## Gap between filled and empty levels and distance to the site's neighbours of tin-doped crystals

This table gives calculated values of the gap between filled and empty levels and distance to the site's neighbours for 10 tin-doped crystals. All calculations were carried out with HSE06 in VASP 6.6.1.

```
crystal   crystal structure                      defect  gap between filled and empty levels (eV)  mean distance to neighbours (Å)
MgTe               wurtzite  Sn-doped, cell of 48 atoms                                      2.18                            3.065
CdTe               wurtzite  Sn-doped, cell of 36 atoms                                      1.05                            3.062
MgSe            zinc blende  Sn-doped, cell of 54 atoms                                      1.86                            2.850
AlCdAsSe                R3m  Sn-doped, cell of 28 atoms                                      0.00                            2.716
ZnS                  P6_3mc  Sn-doped, cell of 32 atoms                                      1.55                            2.694
AlAs            zinc blende  Sn-doped, cell of 54 atoms                                      0.00                            2.611
SiS2                  I-42d  Sn-doped, cell of 48 atoms                                      4.00                            2.394
B                      R-3m  Sn-doped, cell of 48 atoms                                      0.00                            2.141
YGaO3                P6_3cm  Sn-doped, cell of 30 atoms                                      0.00                            2.116
SiC                     R3m  Sn-doped, cell of 40 atoms                                      2.71                            2.066
```

Sn-doped MgTe has the largest distance to the site's neighbours in the table, at 3.065 Å, whereas the smallest distance to the site's neighbours belongs to Sn-doped SiC, at 2.066 Å. For this set of crystals, the distance to the site's neighbours neither rises nor falls consistently with the gap between filled and empty levels.